Calculated effective hole mass and minimum direct gap for crystals that contain germanium

Calculated data: effective hole mass and minimum direct gap of 9 crystals that contain germanium. Method: optB88-vdW. Program: CP2K.

```
crystal,structure,hole mass (mₑ),minimum direct gap (eV)
GeO2,I4_1/amd,2.943,2.32
GeSn3O8,P2/m,2.047,0.42
Au2GeS3,Cc,0.404,0.31
Ge4PbTe2Se3,R3m,0.342,0.76
HfGeN2,R-3m,0.274,1.41
Ge3PbSe2S2,Imm2,0.246,0.76
Sc2Ge2Te5,Cm,0.243,1.18
Ge5Te2SeS2,I4mm,0.228,0.65
Si11Ge,Pmm2,0.221,0.88
```

In this table, minimum direct gap and effective hole mass show no clear relation.